### Calculated bulk modulus and density of crystals that contain nickel

The table lists 6 crystals that contain nickel with their bulk modulus and density. All values were calculated with PBEsol in the unnamed code.

```
crystal         structure  bulk modulus (GPa)  density (g/cm³)
NiO2                 R-3m                   1              4.6
KNiF3    cubic perovskite                  85              4.0
NiGe                 Pnma                 154              8.3
NiSi                 Pmmn                 182              6.4
Ni3Sn                Pmmn                 191              9.9
NiPt                 R-3m                 252             16.2
```

Of all crystals in the table, NiPt has the highest density and KNiF3 the lowest. In general, a higher density goes with a higher bulk modulus. Compare NiO2 with KNiF3. The density is 4.6 g/cm³ for NiO2 and 4.0 g/cm³ for KNiF3. The bulk modulus is 1 GPa for NiO2 and 85 GPa for KNiF3, so it is lower for the crystal with the higher density.